# Table of minimum direct gap, effective electron mass and effective hole mass for crystals that contain oxygen

The 9 crystals that contain oxygen in the table are listed with their minimum direct gap, effective electron mass and effective hole mass. These were obtained from calculations with optB88-vdW in VASP 6.6.1. The structures used here are those relaxed with r2SCAN. Unlike the other columns, the mean atomic mass is fixed by the chemical formula.

```
crystal	minimum direct gap (eV)	electron mass (mₑ)	hole mass (mₑ)	mean atomic mass (u)
ScPb2SbO6 (P4/mmm)	2.36	0.304	0.639	68
ZrHf2SnO8 (I-42m)	3.94	0.916	1.602	58
Y2TaNbO8 (P2)	3.79	3.549	1.846	48
MgCdGeSnO6 (R3)	1.76	0.239	2.064	42
CuRhO2 (R-3m)	1.09	0.547	2.087	50
K3NaTe2O6 (P-3)	3.87	1.203	2.126	41
TiSiO4 (C2)	3.65	2.476	2.204	23
K3NaSe2O6 (P-3)	4.71	1.364	2.255	33
AlPO4 (I-4)	5.73	0.565	4.549	20
```

Highest value of effective hole mass: AlPO4, 4.549 mₑ. Lowest value: ScPb2SbO6, 0.639 mₑ. Crystals with a higher mean atomic mass mostly have a smaller effective hole mass. Compare CuRhO2 with Y2TaNbO8: the mean atomic mass is 50 u and 48 u, so CuRhO2 has the higher mean atomic mass. The effective hole mass of CuRhO2 (2.087 mₑ) is nevertheless larger than that of Y2TaNbO8 (1.846 mₑ).